Results for crystals of space group Im-3m: lattice parameter a and density

Calculated lattice parameter a and density for 7 crystals of space group Im-3m are given in the table. The calculations used EAM as implemented in LAMMPS. Unlike the other columns, the mean atomic mass is taken from the formula rather than from any calculation.

| crystal | mean atomic mass (u) | a (Å) | density (g/cm³) |
|---|---|---|---|
| Al7Pt3 | 77 | 8.76 | 7.65 |
| Al4Co3Ni | 43 | 5.66 | 6.29 |
| WMo7 | 107 | 6.31 | 11.32 |
| Al4CoNi3 | 43 | 5.69 | 6.17 |
| TiW7 | 167 | 6.35 | 17.27 |
| Au7Mo | 184 | 6.50 | 17.83 |
| Fe5Co3 | 57 | 5.68 | 8.27 |

At the upper end of the lattice parameter a values is Al7Pt3 with 8.76 Å. At the lower end is Al4Co3Ni with 5.66 Å. The mean atomic mass and the lattice parameter a broadly rise together. Crystals with a higher mean atomic mass mostly also have a larger lattice parameter a.

An exception is TiW7: its mean atomic mass (167 u) is higher than that of Al7Pt3 (77 u), yet its lattice parameter a (6.35 Å) is smaller than that of Al7Pt3 (8.76 Å). Of the crystals listed, 3 contain cobalt. Their mean lattice parameter a is 5.68 Å, while the others have a mean of 6.98 Å.